We calculated substitution energy and distance to the site's neighbours for 14 phosphorus-doped crystals. The runs used PET-OMat-S+D3(BJ) in UPET. Results are in the table.

| crystal | crystal structure | defect | substitution energy (eV) | mean distance to neighbours (Å) |
|---|---|---|---|---|
| PtSnSe2S2 | P3m1 | P-doped, cell of 24 atoms | 0.65 | 2.41 |
| WMoSe2S2 | P3m1 | P-doped, cell of 36 atoms | 0.93 | 2.43 |
| Cd5Te4S | R3m | P-doped, cell of 30 atoms | 1.15 | 2.49 |
| InSb3Te4Se2 | P1 | P-doped, cell of 30 atoms | 1.16 | 2.65 |
| Ga2In2Se3S | P3m1 | P-doped, cell of 32 atoms | 1.31 | 2.39 |
| WMoSe3S | Cm | P-doped, cell of 24 atoms | 1.45 | 2.45 |
| SnSe2 | CdI2 type | P-doped, cell of 27 atoms | 1.45 | 2.63 |
| Mo2SeS3 | P3m1 | P-doped, cell of 24 atoms | 1.46 | 2.44 |
| HfSn4Se3S7 | Cm | P-doped, cell of 30 atoms | 1.65 | 2.60 |
| Sn3SeS5 | P3m1 | P-doped, cell of 36 atoms | 1.89 | 2.59 |
| ZrSnSeS3 | P3m1 | P-doped, cell of 24 atoms | 2.09 | 2.58 |
| HfSnS4 | Imma | P-doped, cell of 24 atoms | 2.25 | 2.62 |
| ZrS2 | CdI2 type | P-doped, cell of 27 atoms | 2.62 | 2.57 |
| C | – | P-doped, sheet, cell of 32 atoms | 2.63 | 1.74 |

There is no clear trend between the substitution energy and the distance to the site's neighbours here. Grouped by whether they contain selenium: mean substitution energy is 1.40 eV for the 10 that do and 2.16 eV for those that do not.

Each defect is neutral. Its energy counts atoms as exchanged with the pure elements.